The table lists the band gaps of 17 crystals that contain chlorine, calculated with r2SCAN in VASP. Structures were not relaxed with the method used here but earlier, with PBE+D3(BJ). The mean atomic mass is not a result of the calculations. It follows directly from the formula.

```
crystal,structure,band gap (eV),mean atomic mass (u)
Ba2InAuCl8,P4mm,0.0,72.5
NbPCl,P-6m2,0.0,53.1
ZnCdCl4,C2/m,4.3,53.3
BiSeCl,Pnma,2.0,107.8
ZrMoPCl,Pmm2,0.0,63.4
AlClO,Pmmn,6.6,26.1
ZrTiN2Cl2,P2/m,1.3,39.7
VAsCl,P3m1,0.0,53.8
BiCl3,C2/m,3.5,78.8
BiClO,Pnma,3.5,86.8
ZrNCl,R-3m,2.1,46.9
In4P3Cl3,P-1,0.0,65.9
YTaBr7Cl,P1,1.7,86.5
VWAs2Cl2,P-6m2,0.0,75.9
ZrHfCl8,P-1,4.0,55.3
AlInAg2Cl8,P-1,2.3,53.4
SiPbCl6,P312,3.8,56.0
```

Sorting by mean atomic mass does not bring the band gap into any recognisable order for this set. Similar mean atomic mass does not mean similar band gap. For NbPCl and ZnCdCl4 the mean atomic mass is 53.1 u and 53.3 u, the band gap 0.0 eV and 4.3 eV. Averaged over the 3 crystals that contain phosphorus, the band gap is 0.0 eV, compared with 2.5 eV for the rest.